Computed maximum atomic spin moment and maximum gap near the Fermi level of point defects in crystals that contain aluminium

Here are the maximum atomic spin moment and maximum gap near the Fermi level for 17 point defects in crystals that contain aluminium. All values were calculated with mBJ, using VASP 6.6.1. The structures used here come from an earlier relaxation with r2SCAN, not with the method used for these values.

| crystal | crystal structure | defect | max. spin moment of an atom (μB) | max. gap near the Fermi level (eV) |
|---|---|---|---|---|
| AlBO3 | R-3c | Si-doped, cell of 40 atoms | 0.4 | 4.3 |
| AlGa3O6 | R3 | 16.7% Ge | 0.5 | 3.3 |
| Li3AlH6 | R-3 | Hg-doped, cell of 40 atoms | 0.1 | 3.2 |
| Al2Ga3N5 | I-4m2 | 25% Zn | 0.2 | 3.0 |
| Al2O3 | R-3c | Pt-doped, cell of 40 atoms | 0.6 | 2.7 |
| Al4InN5 | R-3m | N interstitial, cell of 41 atoms | 0.3 | 2.7 |
| ScAlO3 | R3c | 25% Pb | 0.2 | 2.6 |
| Al3InN4 | P-43m | Fe-doped, cell of 32 atoms | 3.9 | 2.4 |
| Al4GeO8 | C2/m | Al interstitial, cell of 27 atoms | 0.1 | 2.2 |
| Al5GaN6 | R3 | 16.7% C | 0.3 | 2.1 |
| ScAl2BiO6 | R3 | Sn-doped, cell of 40 atoms | 0.4 | 1.7 |
| Al5InN6 | Cm | Al vacancy (site 4 of 5), cell of 35 atoms | 0.5 | 1.5 |
| AlCuO2 | R-3m | Au-doped, cell of 28 atoms | 0.8 | 1.3 |
| AlAs | zinc blende | Al-on-As antisite, cell of 54 atoms | 0.2 | 0.8 |
| Cr4AlCuSe8 | F-43m | C interstitial, cell of 29 atoms | 2.9 | 0.7 |
| Al2AsP | P-4m2 | As vacancy, cell of 31 atoms | 0.0 | 0.5 |
| Al3AsPN | Imm2 | As interstitial, cell of 31 atoms | 0.3 | 0.5 |

For the 3 crystals that contain arsenic, the average maximum gap near the Fermi level is 0.6 eV. For all the others it is 2.4 eV. The maximum atomic spin moment does not follow the maximum gap near the Fermi level in any obvious pattern here.